Summary of calculated densities of states near the Fermi level in crystals of space group P3m1 that contain carbon

Here we summarize WC calculations in GPAW of the densities of states near the Fermi level for 9 crystals of space group P3m1 that contain carbon. The structures used here come from an earlier relaxation with PBE. Note that the mean atomic mass comes from the formula alone, not from the calculations.

```
crystal,mean atomic mass (u),DOS within 0.2 eV of the Fermi level (states/eV per atom)
GePb3C2,119.71,0.24
TaSiC2,58.26,0.22
Nb2PC,57.20,0.63
Si3SnPbC3,55.77,0.21
Nb2CO,53.46,0.29
Nb2CN,52.96,0.70
Ta2Si3C5,50.62,0.22
Si3GeSnC3,38.95,0.16
NbSiC2,36.25,0.25
```

Knowing the mean atomic mass of a crystal here tells you little about its density of states near the Fermi level. The 4 crystals that contain niobium have a mean density of states near the Fermi level of 0.47 states/eV per atom, and the others one of 0.21 states/eV per atom.